Calculations with PBE in FLEUR MaX-R8.1 give the densities of states near the Fermi level of 13 crystals that contain molybdenum. The table collects the results. Each structure had first been relaxed with a different method, rev-vdW-DF2. The column for mean atomic mass is taken from the formula alone, not from the calculations.

| crystal | DOS within 0.2 eV of the Fermi level (states/eV per atom) | mean atomic mass (u) |
|---|---|---|
| Mo3Ge2Sn2C3 (P3m1) | 0.521 | 70.66 |
| PtMoS4 (P2/m) | 0.557 | 69.88 |
| PtMoTe2Se2 (P-6m2) | 0.373 | 117.36 |
| VMoSe4 (P-6m2) | 0.234 | 77.13 |
| ReMoS4 (P-6m2) | 0.615 | 68.40 |
| TaMoTe4 (P-6m2) | 0.543 | 131.22 |
| ReMoSe4 (P-6m2) | 0.612 | 99.67 |
| WMoP2Br2 (P-6m2) | 0.987 | 83.59 |
| TaMoSnSe6 (P3m1) | 0.385 | 96.60 |
| VMoTe4 (P-6m2) | 0.263 | 109.55 |
| TiMoCl4 (P2/m) | 0.464 | 47.60 |
| Mo3Sn2Pb2C3 (P3m1) | 0.488 | 97.57 |
| TaMoTe3S (P3m1) | 0.610 | 115.29 |

The density of states near the Fermi level spans a range from 0.234 states/eV per atom for VMoSe4 to 0.987 states/eV per atom for WMoP2Br2. The table gives no sign of a clear link between the mean atomic mass and the density of states near the Fermi level.

A caution is in order. Calculations like these do not establish that each crystal can be made, and some exist only on paper.